The table below lists the lattice parameter a and elastic constant C11 of 7 crystals with the Heusler structure. All values were calculated with AM05 in VASP 6.6.1.

| crystal | a (Å) | C11 (GPa) |
|---|---|---|
| KLi2Sb | 7.16 | 56.3 |
| FeRu2Pb | 6.22 | 288.8 |
| FeRu2Sn | 6.13 | 327.5 |
| LiPd2Ge | 5.99 | 150.5 |
| LiPd2Pb | 6.37 | 103.7 |
| KAg2Sb | 7.15 | 57.5 |
| LiPd2Si | 5.87 | 186.6 |

In most cases, a crystal with a higher elastic constant C11 has a smaller lattice parameter a. FeRu2Pb and LiPd2Ge go against this tendency. FeRu2Pb has the higher elastic constant C11 of the two (288.8 GPa against 150.5 GPa), but its lattice parameter a (6.22 Å) is larger than that of LiPd2Ge (5.99 Å). Taking only the 3 crystals that contain palladium, the mean lattice parameter a comes out as 6.08 Å, compared with 6.67 Å for the remaining ones.